## Calculated distance to the site's neighbours and density of states near the Fermi level for point defects in crystals that contain silicon

I calculated the distance to the site's neighbours and density of states near the Fermi level of 10 point defects in crystals that contain silicon with PBEsol, using the unnamed plane-wave code, and the table lists the results.

```
crystal,crystal structure,defect,mean distance to neighbours (Å),DOS within 0.4 eV of the Fermi level (states/eV per atom)
Ti2SiGe,Pmmm,"Zn-doped, cell of 32 atoms",2.762,0.632
Ta2Si,I4/mcm,25% Sn,2.731,0.596
Co3PdSi3Ge,R3,"Sb-doped, cell of 32 atoms",2.705,0.406
Ti4Si5Ge3,C2,"Al-doped, cell of 36 atoms",2.701,0.387
BaSi2,CdI2 type,11.1% Na,3.253,0.352
AlCo2Si2,P-3m1,"As-doped, cell of 45 atoms",2.585,0.315
PtSi,Pnma,6.25% Ag,2.696,0.257
Si2GeC,P3m1,"P-doped, cell of 36 atoms",2.244,0.240
Si5Ge5Pb2,P3m1,"Sb-doped, cell of 36 atoms",2.540,0.167
Si5Sn3,P1,"Al-doped, cell of 32 atoms",2.558,0.147
```

On the whole, the density of states near the Fermi level is higher where the distance to the site's neighbours is larger. The density of states near the Fermi level of BaSi2 with 11.1% Na is lower than that of Ta2Si with 25% Sn (0.352 states/eV per atom against 0.596 states/eV per atom), even though BaSi2 with 11.1% Na has the larger distance to the site's neighbours (3.253 Å against 2.731 Å). Another case that does not fit is Al-doped Si5Sn3 compared with P-doped Si2GeC. With 2.558 Å against 2.244 Å, Al-doped Si5Sn3 has the larger distance to the site's neighbours, and still its density of states near the Fermi level of 0.147 states/eV per atom is lower than the 0.240 states/eV per atom I obtain for P-doped Si2GeC. Of the crystals listed, BaSi2 with 11.1% Na has the largest distance to the site's neighbours, 3.253 Å, and P-doped Si2GeC the smallest, 2.244 Å. With distances to the site's neighbours of 2.731 Å and 2.701 Å, Ta2Si with 25% Sn and Al-doped Ti4Si5Ge3 are almost alike in this respect. Their densities of states near the Fermi level, 0.596 states/eV per atom and 0.387 states/eV per atom, are not.